Mean nearest-neighbour distance and surface energy of films with (100) faces

We look at 11 films with (100) faces. The table gives their mean nearest-neighbour distance and surface energy. The values were calculated in the chgnet package with CHGNet 0.3.0+D3(BJ).

| crystal | crystal structure | film | mean nearest-neighbour distance (Å) | surface energy (J/m²) |
|---|---|---|---|---|
| SiGeO4(100) | Cmmm | 12.3 Å | 1.778 | 1.4 |
| HfGeO4(100) | Cmmm | 13.1 Å | 1.911 | 1.0 |
| HfSiSe(100) | P4/nmm | 7.1 Å | 2.589 | 1.4 |
| MgSiN2(100) | Pna2_1 | 8.0 Å | 1.783 | 2.0 |
| ScInO3(100) | C2/m | 17.3 Å | 2.083 | 1.0 |
| GeSnO4(100) | P-42_1m | 9.2 Å | 1.906 | 1.1 |
| SrTiO3(100) | I4/mcm | 5.5 Å | 1.973 | 1.1 |
| YSc2InN4(100) | I-4m2 | 9.3 Å | 2.211 | 0.9 |
| MgZnO2(100) | Pmn2_1 | 8.3 Å | 1.944 | 1.3 |
| Ag2Se(100) | P2_12_12_1 | 6.7 Å | 2.650 | 0.5 |
| Si2GeN4(100) | P2_1/m | 13.5 Å | 1.738 | 1.8 |

As a rule, the surface energy is lower in the crystals whose mean nearest-neighbour distance is larger. The rule is not strict. The trend has exceptions. One is HfSiSe(100). Its mean nearest-neighbour distance is 2.589 Å, above the 1.911 Å of HfGeO4(100). But its surface energy, 1.4 J/m², is higher than the 1.0 J/m² of HfGeO4(100). MgSiN2(100) has the highest surface energy in the table, 2.0 J/m². The lowest surface energy belongs to Ag2Se(100), with 0.5 J/m². Now group the crystals. Those that contain silicon number 4. Their surface energy averages 1.6 J/m², against 1.0 J/m² for the others.